This table lists defect formation energy and maximum gap near the Fermi level for 13 point defects in crystals that contain arsenic. All values were calculated with PBEsol in VASP 6.6.1.

```
crystal	crystal structure	defect	defect formation energy (eV)	max. gap near the Fermi level (eV)
Al5GaAs6	Pmm2	H interstitial, cell of 25 atoms	1.6	1.319
AlInAsP	Cc	As-on-P antisite, cell of 32 atoms	0.2	1.196
GaAl3As4	Cm	Al vacancy (site 3 of 3), cell of 31 atoms	3.9	1.132
Al2GaAs2P	P3m1	Li interstitial, cell of 25 atoms	0.2	1.110
AlAs	zinc blende	As vacancy, cell of 31 atoms	4.1	1.031
AlInAs2	P-4m2	As vacancy, +2.4% biaxial strain in the (001) plane, cell of 31 atoms	3.2	0.850
Ga3AlAs4	Pmm2	Al-on-Ga antisite (site 2 of 2), cell of 32 atoms	-0.2	0.757
Ga7As3P4	R3	P interstitial, cell of 43 atoms	3.3	0.755
Na6AsPSe8	P-4	Na vacancy (site 1 of 4), cell of 31 atoms	2.5	0.623
LuInAsCl	–	As-on-In antisite, sheet, cell of 36 atoms	1.3	0.483
Al4Sb3As	Cm	Al vacancy (site 4 of 4), cell of 31 atoms	2.4	0.476
Al2GaAs3	Imm2	As vacancy (next to 3 Al and 1 Ga), cell of 29 atoms	3.8	0.424
AlGaInAs3	P3m1	Al-on-Ga antisite, cell of 24 atoms	-0.3	0.286
```

The maximum gap near the Fermi level ranges from 0.286 eV for the Al-on-Ga antisite in AlGaInAs3 to 1.319 eV for the H interstitial in Al5GaAs6. The maximum gaps near the Fermi level and the defect formation energies in this table are not clearly related. The Al vacancy in GaAl3As4 and the Li interstitial in Al2GaAs2P share almost the same maximum gap near the Fermi level: 1.132 eV against 1.110 eV. Their defect formation energy differs clearly: 3.9 eV against 0.2 eV.